### Tabulated maximum shift of a host atom, outward shift of the neighbours and defect formation energy of point defects in crystals that contain platinum

This table collects the maximum shift of a host atom, outward shift of the neighbours and defect formation energy of 10 point defects in crystals that contain platinum. Each value was calculated in UPET 0.3.1 with PET-MAD-S 1.6.

```
crystal	crystal structure	defect	max. shift of a host atom (Å)	mean outward shift of neighbours (Å)	defect formation energy (eV)
Ti3Pt	Pm-3n	Pt-on-Ti antisite, cell of 32 atoms	0.05	-0.013	1.632
Pd4Pt	R-3m	Pd vacancy (next to 12 Pd), cell of 34 atoms	0.06	-0.044	1.520
Cu6PtRh	P-6m2	Rh-on-Cu antisite (site 1 of 2), cell of 24 atoms	0.06	0.020	0.326
TiPtGe	half-Heusler	Pt-on-Ti antisite, cell of 24 atoms	0.09	0.087	3.096
PtS	P4_2/mmc	Pt vacancy, −0.75% biaxial strain in the (001) plane, cell of 31 atoms	0.10	-0.036	0.998
BaPtAs	P2_13	As-on-Pt antisite, cell of 24 atoms	0.11	0.103	1.009
TiAlPt2	P4/mmm	Ti vacancy, −1% biaxial strain in the (001) plane, cell of 47 atoms	0.18	-0.039	1.993
Pt3Sn4	R-3m	Pt vacancy (next to 1 Pt and 7 Sn), cell of 27 atoms	0.19	-0.074	0.590
ZrPt3Si4	Pm	Pt-on-Si antisite (site 4 of 4), cell of 32 atoms	0.27	0.054	0.090
CaPt2	cubic Laves	Ca vacancy, cell of 23 atoms	0.29	-0.035	2.975
```

Among these crystals, the As-on-Pt antisite in BaPtAs has the largest outward shift of the neighbours, at 0.103 Å, and the Pt vacancy in Pt3Sn4 the smallest, at −0.074 Å. Here the outward shift of the neighbours varies without clear regard to the maximum shift of a host atom. Each defect is neutral. Its energy is taken for atoms exchanged with the pure elements.